**Mean nearest-neighbour distance, electron affinity, band gap and ionisation energy for a set of films with (110) faces that contain oxygen**

Listed below are 9 films with (110) faces that contain oxygen with their mean nearest-neighbour distance, electron affinity, band gap and ionisation energy. These are calculated values, obtained with PBE in VASP 6.6.1.

| crystal | crystal structure | film | mean nearest-neighbour distance (Å) | electron affinity (eV) | band gap (eV) | ionisation energy (eV) |
|---|---|---|---|---|---|---|
| MgZn2O3(110) | – | 10 Å, Mg at the surface | 1.95 | 3.800 | 1.408 | 5.2 |
| LaOF(110) | half-Heusler | 6.1 Å | 2.42 | 1.128 | 3.334 | 4.5 |
| FeSbO4(110) | I4_1md | 9.4 Å | 1.92 | 5.977 | 0.158 | 6.1 |
| Lu2Si2O7(110) | C2/m | 16.0 Å | 1.74 | 2.502 | 4.035 | 6.5 |
| In2Ge2O7(110) | C2/m | 15.9 Å | 1.84 | 5.882 | 1.480 | 7.4 |
| Mg5Zn2O7(110) | – | 10 Å, Zn at the surface | 2.08 | 4.505 | 1.137 | 5.6 |
| LiBO2(110) | I-42d | 4.5 Å | 1.52 | 1.099 | 5.050 | 6.1 |
| MgO(110) | zinc blende | 9.8 Å | 1.95 | 2.694 | 2.828 | 5.5 |
| TiO2(110) | – | 10 Å, O at the surface | 1.90 | 6.030 | 1.348 | 7.4 |

The mean nearest-neighbour distance and the ionisation energy tend to move in opposite directions: crystals with a larger mean nearest-neighbour distance mostly show a lower ionisation energy. An exception can be seen in TiO2(110), whose mean nearest-neighbour distance (1.90 Å) is larger than that of LiBO2(110) (1.52 Å), while its ionisation energy (7.4 eV) is higher than that of LiBO2(110) (6.1 eV). The mean ionisation energy is 5.4 eV for the 3 crystals that contain magnesium, against 6.3 eV for the rest.